Table lists 11 crystals of space group Pm that contain phosphorus with mean nearest-neighbour distance and formation energy, calculated with PBE in VASP 6.6.1. Mean atomic mass is not a calculated result. It follows from the formula.

```
crystal,mean nearest-neighbour distance (Å),mean atomic mass (u),formation energy (eV/atom)
AlGa3B2P6,2.16,36.97,-0.26
Si4GeSnP8,2.29,39.39,0.09
Ta2VMoP4,2.45,79.09,-0.75
AlGa2InP4,2.40,50.64,-0.40
Al3In3SbAs2P3,2.50,65.83,-0.32
Sc4Ga3PN8,1.94,33.25,-0.89
Al2Ga2As2PN,2.20,48.53,-0.31
Ga4In2Sb5P,2.62,95.69,-0.15
Al3InAsPN2,2.06,41.21,-0.46
ZrHfAs2P2,2.65,80.25,-0.87
AlGaPN,2.06,35.42,-0.43
```

In most rows a larger mean nearest-neighbour distance goes with a higher mean atomic mass. AlGa3B2P6 vs Al3InAsPN2: the mean nearest-neighbour distance of AlGa3B2P6 is larger (2.16 Å vs 2.06 Å), its mean atomic mass lower (36.97 u vs 41.21 u). Contrary to the trend. ZrHfAs2P2 has the largest mean nearest-neighbour distance in the table, 2.65 Å. Sc4Ga3PN8 has the smallest, 1.94 Å.